Below are the elastic constant C44 and shear modulus of 9 crystals of three elements. Each value was computed with Stillinger-Weber in LAMMPS.

<table>
<tr><th>crystal</th><th>C44 (GPa)</th><th>shear modulus (GPa)</th></tr>
<tr><td>Cd4HgS5 (I-4)</td><td>43</td><td>37.69</td></tr>
<tr><td>Cd5TeSe4 (I-4m2)</td><td>33</td><td>27.71</td></tr>
<tr><td>Cd3HgSe4 (P-43m)</td><td>32</td><td>27.80</td></tr>
<tr><td>Zn2CdS3 (P6_3mc)</td><td>28</td><td>34.36</td></tr>
<tr><td>Cd4Te3Se (P-43m)</td><td>26</td><td>22.01</td></tr>
<tr><td>Zn4TeSe3 (R3m)</td><td>25</td><td>31.89</td></tr>
<tr><td>Zn4HgTe5 (I-4)</td><td>22</td><td>18.93</td></tr>
<tr><td>Zn2CdTe3 (P6_3mc)</td><td>17</td><td>20.60</td></tr>
<tr><td>ZnCdTe2 (R3m)</td><td>17</td><td>20.38</td></tr>
</table>

There is a general tendency for the shear modulus to be higher where the elastic constant C44 is higher. The tendency does not hold for Cd5TeSe4 and Zn2CdS3. The elastic constant C44 of Cd5TeSe4, 33 GPa, is higher than that of Zn2CdS3, 28 GPa, but its shear modulus, 27.71 GPa, is lower than the 34.36 GPa of Zn2CdS3. The 5 crystals that contain zinc have a mean elastic constant C44 of 22 GPa. For the others the mean is 34 GPa.